Crystals of space group R3m: elastic constant C11, elastic constant C44 and longitudinal speed of sound

Here we have 11 crystals of space group R3m, and the table gives their elastic constant C11, elastic constant C44 and longitudinal speed of sound as we calculate them with MACE-MPA-0 in MACE.

| crystal | C11 (GPa) | C44 (GPa) | longitudinal speed of sound (km/s) |
|---|---|---|---|
| ZrHf2NbO8 | 386.6 | 163.71 | 6.8 |
| CuGeAsS | 100.9 | 22.11 | 4.4 |
| CaZnO2 | 130.3 | 12.30 | 5.6 |
| Cu4PbP10 | 113.6 | 27.07 | 5.0 |
| GeSb7 | 70.3 | 5.05 | 2.8 |
| TiBiO3 | 179.7 | 45.36 | 4.7 |
| Al5P4N | 151.9 | 38.32 | 8.0 |
| KTiPI | 65.5 | 13.66 | 4.0 |
| Ti2Co7Mo4 | 313.7 | 68.65 | 5.9 |
| VSi2B | 182.8 | 49.89 | 6.9 |
| Mn4Te2SeS | 60.1 | 11.93 | 3.6 |

When the elastic constant C44 goes up, the elastic constant C11 mostly goes up with it. Compare CuGeAsS with CaZnO2. With 22.11 GPa against 12.30 GPa, CuGeAsS has the higher elastic constant C44, yet its elastic constant C11 of 100.9 GPa comes out lower than the 130.3 GPa we find for CaZnO2. Among these crystals, 3 contain oxygen. Their elastic constant C11 averages 232.2 GPa, compared with 132.3 GPa for the others.